SIESTA 5.4.2 calculations at the AM05 level supplied the band gaps of the 16 crystals of space group C2/m that contain silicon collected here. The atomic positions and cell shapes were taken from r2SCAN relaxations done beforehand. The mean atomic mass column is read off the formula, not computed in the runs.

| crystal | mean atomic mass (u) | band gap (eV) |
|---|---|---|
| VWSi4 | 57.85 | 0.00 |
| NbVSi4 | 42.70 | 0.00 |
| VMoSi4 | 43.21 | 0.00 |
| TaVSi4 | 57.37 | 0.00 |
| NbWSi4 | 64.85 | 0.00 |
| CoSi | 43.51 | 0.00 |
| Zr2HfCo6Si6 | 58.87 | 0.00 |
| Si3Sn | 50.74 | 0.17 |
| GaCuSiO4 | 32.19 | 0.21 |
| Mg2Zn2SiSnO8 | 32.44 | 2.01 |
| HfSi3O8 | 32.56 | 3.33 |
| LiGaSiO4 | 24.11 | 3.46 |
| Sc2Si2O7 | 23.46 | 4.32 |
| Lu2Si2O7 | 47.10 | 4.79 |
| LuYSi2O7 | 39.28 | 4.86 |
| Y2Si2O7 | 31.45 | 4.95 |

Sorting the table by mean atomic mass reveals a broad trend: crystals with a higher mean atomic mass mostly have a smaller band gap. Lu2Si2O7 and GaCuSiO4 do not fit the pattern. The mean atomic mass of Lu2Si2O7, 47.10 u, is higher than that of GaCuSiO4, 32.19 u, but its band gap is larger: 4.79 eV versus 0.21 eV.

Compare GaCuSiO4 and HfSi3O8: nearly equal in mean atomic mass (32.19 u and 32.56 u), they differ clearly in band gap (0.21 eV and 3.33 eV). Among the 8 crystals that contain oxygen, the mean band gap is 3.49 eV, compared with 0.02 eV among the others.